Table: net spin moment per atom outside the frozen 4f shells, volume per atom and formation energy for crystals of four elements

Here we look at 10 crystals of four elements. Their net spin moment per atom outside the frozen 4f shells, volume per atom and formation energy, as listed below, are results of calculations with PBE, performed in VASP. The mean atomic mass comes straight from the formula. It is not an output of the calculations.

| crystal | structure | mean atomic mass (u) | net moment per atom, without frozen 4f (μB) | volume per atom (Å³) | formation energy (eV/atom) |
|---|---|---|---|---|---|
| Nd4Ho8Co5Bi | Immm | 133.3 | 0.002 | 25.3 | -0.237 |
| Ba2TmCoTe5 | Cmc2_1 | 126.7 | 0.133 | 35.5 | -1.358 |
| Tb2In16Ni4Pt3 | Cmmm | 119.0 | 0.000 | 21.4 | -0.337 |
| ErFeNiSn3 | I4/mmm | 106.3 | 0.253 | 21.3 | -0.221 |
| Dy2LuFe4Ge4 | Immm | 92.2 | 0.000 | 17.1 | -0.481 |
| Dy2Ti3Ni9As7 | P-6 | 72.4 | 0.000 | 14.4 | -0.784 |
| NdHoMn7Co10 | R3m | 67.5 | 1.147 | 13.0 | 0.015 |
| Sm2Sc2Ni7Si2 | Pbam | 66.0 | 0.000 | 15.5 | -0.551 |
| HoFe4Ni5Si4 | I4/mcm | 56.7 | 0.474 | 12.3 | -0.517 |
| Er3Mn2Be8Rh | Immm | 56.2 | 0.000 | 13.7 | -0.089 |

Now compare volume per atom and mean atomic mass. Crystals with a larger volume per atom mostly have a higher mean atomic mass as well. This is a tendency, not a strict rule. Not every pair follows the trend. For Ba2TmCoTe5 the volume per atom is 35.5 Å³ and the mean atomic mass is 126.7 u. For Nd4Ho8Co5Bi they are 25.3 Å³ and 133.3 u. So Ba2TmCoTe5 has the larger volume per atom, but its mean atomic mass is lower. Now group the crystals. Take the 3 that contain cobalt. Their volume per atom averages 24.6 Å³. For the rest, the average is 16.5 Å³. In this set, Ba2TmCoTe5 has the largest volume per atom: 35.5 Å³. HoFe4Ni5Si4 lies at the other end, with 12.3 Å³. Expect PBE to give volumes slightly above measurement. The densities will be slightly below.